The effective electron mass, band gap and effective hole mass of crystals of space group Amm2

This table holds calculated effective electron mass, band gap and effective hole mass for 8 crystals of space group Amm2. The method was r2SCAN, run in VASP. The crystal structures were relaxed beforehand with PBE. The mean atomic mass comes from the formula alone. No calculation is needed for it.

| crystal | electron mass (mₑ) | band gap (eV) | mean atomic mass (u) | hole mass (mₑ) |
|---|---|---|---|---|
| KScZr2O6 | 1.73 | 3.9 | 36.2 | 1.833 |
| HfGeO3 | 0.56 | 2.8 | 59.8 | 0.831 |
| Zn3CdS4 | 0.18 | 2.1 | 54.6 | 0.413 |
| Al4AsP3 | 0.31 | 1.7 | 34.5 | 0.325 |
| Zn3CdSe4 | 0.11 | 1.4 | 78.1 | 0.273 |
| Zn3CdTe4 | 0.10 | 1.3 | 102.4 | 0.223 |
| Zn3CdO4 | 0.12 | 0.6 | 46.6 | 0.369 |
| Cd2Hg2SeS3 | 0.05 | 0.3 | 100.1 | 0.126 |

Where the effective hole mass is larger, the effective electron mass is mostly larger too. Check Zn3CdS4 and Al4AsP3 for yourself. Zn3CdS4 has the larger effective hole mass (0.413 mₑ, against 0.325 mₑ for Al4AsP3), yet its effective electron mass (0.18 mₑ) is smaller than that of Al4AsP3 (0.31 mₑ). The effective hole mass is largest for KScZr2O6 and smallest for Cd2Hg2SeS3. The values are 1.833 mₑ and 0.126 mₑ.